Table of change in volume per atom and distance to the site's neighbours for point defects in crystals that contain germanium

Calculations with PBE, run in Quantum ESPRESSO 7.5, provide the change in volume per atom and distance to the site's neighbours of the 8 point defects in crystals that contain germanium below.

| crystal | crystal structure | defect | change in volume (%) | mean distance to neighbours (Å) |
|---|---|---|---|---|
| Si2Ge3Sn | P3m1 | Sb-doped, cell of 36 atoms | 2.14 | 2.721 |
| Si7Ge3C4 | R3m | 8.33% P | 4.28 | 2.303 |
| Si3Ge2 | R3m | 16.7% B | −7.85 | 2.185 |
| Si3GeO8 | P2/m | 16.7% B | 1.66 | 1.963 |
| HfGe2SnO8 | I-4 | Sb-doped, cell of 48 atoms | 2.94 | 2.070 |
| Ge | P6_3/mmc | 12.5% Ga | 0.21 | 2.506 |
| Si4GeC5 | Cm | B-doped, cell of 30 atoms | 1.52 | 1.958 |
| VFeCoGe | F-43m | Ta-doped, cell of 32 atoms | 1.43 | 2.539 |

The table reveals no clear link between the distance to the site's neighbours and the change in volume per atom.